The table reports density of states near the Fermi level and work function for 12 films that contain niobium. These values were not measured but calculated, with r2SCAN+rVV10 in VASP 6.6.1. The calculations were carried out on structures that had already been relaxed with PBEsol.

| crystal | crystal structure | film | DOS within 0.2 eV of the Fermi level (states/eV per atom) | work function (eV) |
|---|---|---|---|---|
| Hf2NbN3(001) | Cmcm | 8.9 Å | 0.385 | 2.35 |
| NbPS(001) | Immm | 17.9 Å | 0.392 | 5.20 |
| Ti2NbN3(001) | I4/mmm | 19.2 Å | 0.417 | 3.15 |
| NbAl(010) | Cmmm | 19.3 Å | 0.428 | 4.22 |
| Nb3Te4(0001) | P6_3/m | 5.4 Å | 0.486 | 4.55 |
| NbWSi2Ge2(010) | Cm | 6.6 Å | 0.503 | 4.63 |
| NbO(110) | – | 10 Å, Nb at the surface | 0.554 | 3.15 |
| TiNbSi4(010) | P2_1/m | 3.6 Å | 0.559 | 4.44 |
| NbGe2(0001) | P6_222 | 4.5 Å | 0.656 | 4.39 |
| NbAlRu2(110) | Heusler | 4.3 Å | 0.685 | 4.61 |
| NbN(11-20) | WC type | 4.4 Å | 0.746 | 3.92 |
| TiNbMo2(010) | Imm2 | 4.4 Å | 1.222 | 4.47 |

When the crystals are compared by density of states near the Fermi level, no consistent pattern in the work function emerges. The 3 crystals that contain nitrogen have a mean work function of 3.14 eV, compared with 4.41 eV for the remaining crystals. A similar density of states near the Fermi level does not imply a similar work function, as shown by Hf2NbN3(001) (0.385 states/eV per atom, 2.35 eV) and NbPS(001) (0.392 states/eV per atom, 5.20 eV). The largest work function in the table is found for NbPS(001) (5.20 eV), and the smallest work function for Hf2NbN3(001) (2.35 eV).